Using UPET with PET-OMat-S, the change in volume per atom, distance to the site's neighbours and substitution energy were calculated for 12 gold-doped crystals. The table below shows what came out.

```
crystal	crystal structure	defect	change in volume (%)	mean distance to neighbours (Å)	substitution energy (eV)
Nb3Ir	Pm-3n	Au-doped, cell of 32 atoms	0.52	2.9348	1.4
Cu	fcc	Au-doped, cell of 27 atoms	2.23	2.6202	0.0
ZnS	P6_3mc	Au-doped, cell of 32 atoms	1.03	2.4679	2.4
TaCo4Mo	F-43m	Au-doped, cell of 24 atoms	2.99	2.4756	1.1
Ir	hcp	Au-doped, cell of 36 atoms	0.65	2.7924	1.3
CoSi2	fluorite	Au-doped, cell of 24 atoms	4.21	2.5225	1.7
CoSi	P2_13	Au-doped, cell of 32 atoms	2.52	2.6344	2.7
PbSe	rock salt	Au-doped, cell of 32 atoms	-2.16	2.9561	2.0
Pd6Si2Ge	P-62m	Au-doped, cell of 27 atoms	0.74	2.8213	0.8
VInCd2As4	I-4	Au-doped, cell of 32 atoms	-1.00	2.5839	0.7
In2O3	R-3c	Au-doped, cell of 30 atoms	0.34	2.2430	5.3
ZnHg2Te3	C2	Au-doped, cell of 24 atoms	-2.48	2.6448	0.3
```

Of all the crystals in the table, Au-doped In2O3 has the highest substitution energy, at 5.3 eV, and Au-doped Cu has the lowest substitution energy, at 0.0 eV. The substitution energy and the distance to the site's neighbours show no clear connection in these results. All defects in this section are neutral. Their energies refer to atoms being exchanged with the pure elements.